Crystals of the CsCl type: density, lattice parameter a, elastic constant C44 and density of states near the Fermi level

This table contains calculated values of the density, lattice parameter a, elastic constant C44 and density of states near the Fermi level for 10 crystals of the CsCl type. The calculations were made with PBE in the unnamed code.

```
crystal	density (g/cm³)	a (Å)	C44 (GPa)	DOS within 0.2 eV of the Fermi level (states/eV per atom)
ZrRu	9.13	3.27	63.40	0.304
InPb	8.93	3.91	12.18	0.523
YCu	5.99	3.48	36.61	0.587
FeCo	8.27	2.85	134.43	0.695
CoSi	6.69	2.78	67.75	0.824
YMg	3.42	3.80	37.54	1.283
FeRu	10.08	2.96	152.34	1.397
FePd	9.49	3.05	65.90	1.403
TiPt	12.55	3.18	49.46	1.466
TiPd	8.00	3.18	45.51	1.613
```

Where the lattice parameter a is larger, the elastic constant C44 is usually lower. FeRu does not follow this tendency. Compared with CoSi, it has the larger lattice parameter a (2.96 Å against 2.78 Å), but the higher elastic constant C44 (152.34 GPa against 67.75 GPa). The 3 crystals that contain iron have a mean elastic constant C44 of 117.56 GPa, the others one of 44.64 GPa. The elastic constant C44 ranges from 12.18 GPa for InPb to 152.34 GPa for FeRu.